### Crystals that contain selenium and their computed Debye temperature and shear modulus

For 7 crystals that contain selenium I ran SevenNet-0+D3(BJ) calculations in SevenNet. The table shows the resulting Debye temperature and shear modulus.

\begin{tabular}{lrr}
\hline
crystal & elastic Debye temperature (K) & shear modulus (GPa) \\
\hline
CuBSeS (I2\_12\_12\_1) & 337.08 & 31 \\
Hf3TiSe8 (P1) & 218.70 & 26 \\
ZnSe (zinc blende) & 243.79 & 22 \\
ZnSe (wurtzite) & 243.60 & 22 \\
MgCdSe2 (R3m) & 204.97 & 15 \\
ZnIn2Se4 (Aem2) & 185.49 & 15 \\
HgSe (zinc blende) & 107.94 & 8 \\
\hline
\end{tabular}

The shear modulus and the Debye temperature follow each other fairly well: a higher shear modulus mostly means a higher Debye temperature, with some exceptions. It doesn't hold for every pair. For Hf3TiSe8 I get a shear modulus of 26 GPa and a Debye temperature of 218.70 K, for ZnSe (zinc blende) a shear modulus of 22 GPa and a Debye temperature of 243.79 K, so Hf3TiSe8 has the higher shear modulus but its Debye temperature is lower.